## Calculated ionisation energy and minimum direct gap of films that contain lithium

For 8 films that contain lithium we ran HSE06@PBE calculations in GPAW 26.7.0. The table shows the resulting ionisation energy and minimum direct gap. The crystal structures had been relaxed with PBE before these calculations.

```
crystal          crystal structure                     film  ionisation energy (eV)  minimum direct gap (eV)
LiHF2(11-20)                  R-3m                    9.1 Å                   10.62                      9.6
Li2CO3(001)                   C2/c                    5.8 Å                    7.43                      6.8
LiSi2N3(110)                Cmc2_1                    9.2 Å                    6.42                      5.2
Li3AgBrCl3(100)               I4mm                    5.2 Å                    7.51                      5.1
CsLiTeO4(100)                  I-4                    6.0 Å                    7.66                      4.9
Li5I3Br2(110)                    –  11 Å, Br at the surface                    5.91                      4.1
Li3LaSeC(11-20)               P3m1                   10.1 Å                    3.25                      1.8
Li4CdP2(11-20)                R-3m                    8.7 Å                    4.72                      1.6
```

Among these crystals, LiHF2(11-20) has the highest ionisation energy (10.62 eV) and Li3LaSeC(11-20) the lowest (3.25 eV). Crystals with a higher ionisation energy tend to have a larger minimum direct gap as well, though not in every case. Not every pair follows this. For CsLiTeO4(100) the ionisation energy is 7.66 eV and the minimum direct gap is 4.9 eV. For Li2CO3(001) they are 7.43 eV and 6.8 eV. So the higher ionisation energy here comes with the smaller minimum direct gap.